### Lattice parameter a and density of crystals with the zinc-blende structure from calculation

The following table gives calculated values of lattice parameter a and density for 6 crystals with the zinc-blende structure. The calculations were carried out in VASP 6.6.1 at the r2SCAN+SOC level. The mean atomic mass listed for each crystal follows from its formula alone and does not come from the calculations.

| crystal | a (Å) | density (g/cm³) | mean atomic mass (u) |
|---|---|---|---|
| SiC | 4.36 | 3.2 | 20.05 |
| TlCl | 7.11 | 4.4 | 119.91 |
| InAs | 6.11 | 5.5 | 94.87 |
| InN | 5.00 | 6.8 | 64.41 |
| MoC | 4.67 | 7.0 | 53.98 |
| HgS | 5.92 | 7.4 | 116.33 |

The lattice parameter a of TlCl, 7.11 Å, is the largest in the set, whereas that of SiC, 4.36 Å, is the smallest. On the whole, the lattice parameter a is larger where the mean atomic mass is higher, even if not every pair of crystals follows this pattern. Not all crystals follow the trend, as HgS and InAs show. The mean atomic mass is higher for HgS (116.33 u versus 94.87 u), but the lattice parameter a of HgS, 5.92 Å, is smaller than that of InAs, 6.11 Å.